What we had here were 20 crystals of three elements, and for each of them we calculated the band gap, effective hole mass and effective electron mass with TASK, using GPAW 26.7.0. All the crystal structures had been relaxed beforehand with HSE06, and those were the structures the calculations used.

| crystal | structure | band gap (eV) | hole mass (mₑ) | electron mass (mₑ) |
|---|---|---|---|---|
| NbBiO4 | P2/c | 2.9 | 0.86 | 1.343 |
| ScCuSe2 | R-3m | 1.7 | 0.47 | 0.927 |
| ScCuS2 | R-3m | 1.9 | 0.56 | 0.874 |
| YInS2 | R3m | 1.8 | 0.37 | 0.593 |
| SrCaO2 | R-3m | 5.0 | 1.19 | 0.564 |
| Sr3CaO4 | Pm-3m | 5.0 | 1.05 | 0.562 |
| BaSr3O4 | Pm-3m | 4.0 | 0.94 | 0.516 |
| YAgS2 | P-42_1m | 2.2 | 0.72 | 0.485 |
| ScInS2 | R3m | 0.9 | 0.34 | 0.382 |
| Sr3PbO4 | Pm-3m | 2.5 | 0.21 | 0.368 |
| CdSiP2 | I-42d | 2.1 | 0.32 | 0.348 |
| GePb3Te4 | R3m | 1.5 | 0.38 | 0.262 |
| LiAsSe2 | R3m | 1.2 | 0.49 | 0.222 |
| NaAsSe2 | R3m | 1.2 | 0.70 | 0.203 |
| GePbTe2 | Pm | 1.3 | 0.47 | 0.202 |
| MgPbP2 | I-42d | 1.3 | 0.31 | 0.199 |
| AlAuSe2 | I-42d | 1.3 | 0.48 | 0.147 |
| GaAuS2 | I-42d | 0.9 | 0.42 | 0.139 |
| GaCuSe2 | I-42d | 1.0 | 0.36 | 0.125 |
| GaCuTe2 | I-42d | 1.1 | 0.23 | 0.108 |

Among the 4 crystals that contain strontium, the average band gap was 4.1 eV, against 1.5 eV among all the others. Crystals whose band gap was larger usually had an effective electron mass that was larger as well, with some exceptions. MgPbP2 and ScInS2 were among the cases that broke the trend. With 1.3 eV, MgPbP2 had a band gap that was larger than the 0.9 eV of ScInS2, and still its effective electron mass of 0.199 mₑ was smaller than the 0.382 mₑ of ScInS2.